## Calculated densities of states near the Fermi level for crystals that contain silicon

We calculated densities of states near the Fermi level for 16 crystals that contain silicon. The method was LDA and the program was VASP. The results are collected in the table below. The crystal structures were relaxed beforehand with PBE, a different method from the one used for these values. Keep in mind that the mean atomic mass is fixed by the formula. It is not an outcome of the calculations.

```
crystal,DOS within 0.2 eV of the Fermi level (states/eV per atom),mean atomic mass (u)
MoSi3C4 (P3m1),0.173,29
NbSi2C3 (Imm2),0.411,31
TiSi2 (Fddd),0.379,35
FeCoSi4 (R-3m),0.601,38
Si3Ge (C2),0.113,39
BaMg4Si3 (P4/mmm),0.178,40
Ti4Si3Ge (P2/m),0.546,44
CaCu2Si2 (I4/mmm),0.306,45
NbNiSi (P4_2/mmc),1.043,60
NiPdSiGe (Pm),0.287,66
Zr2HfNbSi4 (Pmmm),0.503,71
HfNb3Si4 (Pm),0.535,71
NiPtSiGe (P4mm),0.286,89
Pd6SiGe2 (P3),0.225,90
TaSiGe (I4mm),0.287,94
Pt4SiGe (P-6m2),0.446,147
```

Put the density of states near the Fermi level column next to the mean atomic mass column and no pattern appears. In this set there is no clear link between them. NbNiSi has the highest density of states near the Fermi level in the table, 1.043 states/eV per atom. At the other end, Si3Ge has the lowest density of states near the Fermi level, 0.113 states/eV per atom. Of the crystals in the table, 4 contain niobium. These have a mean density of states near the Fermi level of 0.623 states/eV per atom. The other crystals have a mean of 0.319 states/eV per atom.